The values in this table were calculated, not taken from elsewhere: mean nearest-neighbour distance and formation energy for 7 crystals of space group C2/m, from PBE+D3(BJ) runs in Quantum ESPRESSO.

```
crystal,mean nearest-neighbour distance (Å),formation energy (eV/atom)
BiSbSe3,2.71,-0.2889
CuAsCl4,2.49,-0.5685
AuBiCl4,2.70,-0.6633
CuBiCl4,2.62,-0.7903
AgBiCl4,2.72,-0.8788
NaBiCl4,2.73,-1.3824
LiPH2O2,1.54,-1.3861
```

There was no clear trend between the mean nearest-neighbour distance and the formation energy in this set. NaBiCl4 had the largest mean nearest-neighbour distance in the table (2.73 Å), and LiPH2O2 had the smallest mean nearest-neighbour distance (1.54 Å).